**Comparing band gaps in crystals of four elements**

The table below collects the band gaps for 8 crystals of four elements, computed with PBE in Quantum ESPRESSO. For the structures, we used ones already relaxed with PBEsol, a separate method from the one used here. One column doesn't come from the calculations at all. The mean atomic mass follows directly from each formula.

```
crystal,mean atomic mass (u),band gap (eV)
MgZn2CdO4 (Pm),41.4,0.839
HfSiGeN4 (P2_1/m),47.9,2.221
Al2In4SbP5 (Pm),65.8,0.323
Ni2Pd3PtSi3 (Amm2),79.6,0.000
Cs2AuSbCl6 (P4/mmm),79.7,0.000
GaIn4As3P2 (R3m),81.6,0.000
CdHgTeS (R3m),118.2,0.000
RbTl2BiI6 (Fm-3m),146.5,2.538
```

As for band gap and mean atomic mass, I can't see a clear link between them in these numbers. Keep in mind that PBE tends to give band gaps smaller than the measured values. Here the calculations say nothing about whether each crystal can be made. Some of them exist only on paper.